Band gap, ionisation energy and electron affinity of sheets that contain oxygen

Calculations with HSE06 in VASP supply the band gap, ionisation energy and electron affinity of 13 sheets that contain oxygen, which the following table sets side by side. Before these calculations, PBE relaxes the crystal structures.

| crystal | band gap (eV) | ionisation energy (eV) | electron affinity (eV) |
|---|---|---|---|
| CdO | 1.102 | 4.93 | 3.8 |
| GePbO2 | 3.250 | 5.16 | 1.9 |
| ZnO | 2.210 | 5.23 | 3.0 |
| ZnSn2O3 | 2.970 | 5.51 | 2.5 |
| Bi4Te3O3 | 1.021 | 5.63 | 4.6 |
| Bi2Se2O | 1.619 | 5.78 | 4.2 |
| TaIBrO | 1.887 | 5.78 | 3.9 |
| MgO | 4.254 | 5.99 | 1.7 |
| WO2 | 1.971 | 7.03 | 5.1 |
| CuAuCl2O4 | 1.827 | 7.81 | 6.0 |
| CuAuO4F2 | 2.137 | 8.06 | 5.9 |
| PtO2 | 3.305 | 8.38 | 5.1 |
| TiO2 | 4.247 | 9.37 | 5.1 |

Crystals with a larger electron affinity mostly have a higher ionisation energy as well. The trend does not hold for CdO and MgO. The electron affinity of CdO (3.8 eV) exceeds that of MgO (1.7 eV), while the ionisation energy of CdO (4.93 eV) is lower than the 5.99 eV of MgO. Between CdO, at 4.93 eV, and TiO2, at 9.37 eV, lie the ionisation energies of all the other crystals.